## Density and volume per atom of crystals that contain nitrogen

Here we compare density and volume per atom for 18 crystals that contain nitrogen. The values come from calculations with optB88-vdW, run in VASP. Unlike the other values, the mean atomic mass is not computed. It is read off the formula.

```json
[
  {"crystal": "LuYN2", "structure": "P-3m1", "density (g/cm³)": 8.637, "mean atomic mass (u)": 73, "volume per atom (Å³)": 14.029},
  {"crystal": "TaWMoN3", "structure": "R3", "density (g/cm³)": 13.227, "mean atomic mass (u)": 84, "volume per atom (Å³)": 10.519},
  {"crystal": "ZrTi3N4", "structure": "P-6m2", "density (g/cm³)": 5.899, "mean atomic mass (u)": 36, "volume per atom (Å³)": 10.234},
  {"crystal": "TaN", "structure": "NiAs type", "density (g/cm³)": 15.007, "mean atomic mass (u)": 97, "volume per atom (Å³)": 10.786},
  {"crystal": "AlGaPN", "structure": "Pmm2", "density (g/cm³)": 3.805, "mean atomic mass (u)": 35, "volume per atom (Å³)": 15.456},
  {"crystal": "GaB5P3N3", "structure": "P-6m2", "density (g/cm³)": 2.648, "mean atomic mass (u)": 22, "volume per atom (Å³)": 13.520},
  {"crystal": "InBN2", "structure": "Cm", "density (g/cm³)": 6.158, "mean atomic mass (u)": 38, "volume per atom (Å³)": 10.358},
  {"crystal": "GaN", "structure": "wurtzite", "density (g/cm³)": 5.946, "mean atomic mass (u)": 42, "volume per atom (Å³)": 11.692},
  {"crystal": "BN", "structure": "wurtzite", "density (g/cm³)": 3.455, "mean atomic mass (u)": 12, "volume per atom (Å³)": 5.963},
  {"crystal": "YGaN2", "structure": "R-3m", "density (g/cm³)": 6.378, "mean atomic mass (u)": 47, "volume per atom (Å³)": 12.149},
  {"crystal": "BN", "structure": "P6_3/mmc", "density (g/cm³)": 2.287, "mean atomic mass (u)": 12, "volume per atom (Å³)": 9.010},
  {"crystal": "AlAsPN", "structure": "Pmm2", "density (g/cm³)": 3.782, "mean atomic mass (u)": 37, "volume per atom (Å³)": 16.122},
  {"crystal": "HfMoN2", "structure": "P312", "density (g/cm³)": 11.409, "mean atomic mass (u)": 76, "volume per atom (Å³)": 11.005},
  {"crystal": "Hf2CN", "structure": "R-3m", "density (g/cm³)": 13.127, "mean atomic mass (u)": 96, "volume per atom (Å³)": 12.112},
  {"crystal": "ScV2BrN2", "structure": "P-6m2", "density (g/cm³)": 5.352, "mean atomic mass (u)": 42, "volume per atom (Å³)": 13.174},
  {"crystal": "TiMoN2", "structure": "P312", "density (g/cm³)": 7.203, "mean atomic mass (u)": 43, "volume per atom (Å³)": 9.904},
  {"crystal": "YScInN3", "structure": "P3m1", "density (g/cm³)": 6.189, "mean atomic mass (u)": 48, "volume per atom (Å³)": 12.998},
  {"crystal": "Y2AlN3", "structure": "P6_3mc", "density (g/cm³)": 4.356, "mean atomic mass (u)": 41, "volume per atom (Å³)": 15.681}
]
```

Crystals with a higher mean atomic mass mostly have a higher density as well. The trend is not strict. Not every crystal fits. ScV2BrN2 has a higher mean atomic mass than InBN2 (42 u against 38 u), but a lower density (5.352 g/cm³ against 6.158 g/cm³). More room per atom explains the result. ScV2BrN2 has a volume per atom of 13.174 Å³, while InBN2 has 10.358 Å³. So ScV2BrN2 is less dense, although its atoms are heavier. Density is mass over volume per atom. Of all the crystals here, TaN has the highest density. Its value is 15.007 g/cm³. The lowest density is that of BN (P6_3/mmc), 2.287 g/cm³. Split the table in two. The 3 crystals that contain molybdenum average 10.613 g/cm³ in density, the others 6.202 g/cm³.